Crystals that contain silicon compared by transverse speed of sound, longitudinal speed of sound, bulk modulus and elastic constant C33

I ran PBEsol calculations in the unnamed plane-wave code for 11 crystals that contain silicon, and the table collects the resulting transverse speed of sound, longitudinal speed of sound, bulk modulus and elastic constant C33.

\begin{tabular}{lrrrrr}
\hline
crystal & structure & transverse speed of sound (km/s) & longitudinal speed of sound (km/s) & bulk modulus (GPa) & C33 (GPa) \\
\hline
W3Si4 & I4/mmm & 4.055 & 6.58 & 245.7 & 501.0 \\
Li2CdSiTe4 & I-42m & 1.494 & 3.06 & 29.6 & 35.1 \\
Si7Sn3 & R3m & 3.285 & 5.72 & 70.0 & 148.7 \\
Si2Ge2SnC & P3m1 & 3.481 & 5.92 & 89.6 & 203.5 \\
TaMoSi & P-62m & 3.395 & 6.10 & 245.1 & 359.8 \\
Zr3Si3N8 & R3 & 3.886 & 7.31 & 159.1 & 349.1 \\
Tl2HgSiTe4 & I-42m & 1.199 & 2.31 & 26.9 & 55.9 \\
Si7GeC8 & P3m1 & 7.082 & 11.28 & 217.5 & 531.6 \\
Mg3CdSiSnO8 & R3m & 3.569 & 6.94 & 153.3 & 243.4 \\
WSi3C4 & P3m1 & 4.950 & 8.43 & 230.3 & 525.9 \\
ThCu2Si2 & P4/nmm & 2.861 & 5.24 & 140.6 & 192.9 \\
\hline
\end{tabular}

The elastic constant C33 and the bulk modulus largely move in step: the higher the one, the higher the other, as a rule. The tendency does not hold for Si7GeC8 compared with W3Si4. Although the elastic constant C33 of Si7GeC8 is higher (531.6 GPa against 501.0 GPa), its bulk modulus, 217.5 GPa, is lower than the 245.7 GPa of W3Si4. If I sort the table by bulk modulus, W3Si4 comes out on top at 245.7 GPa and Tl2HgSiTe4 at the bottom at 26.9 GPa.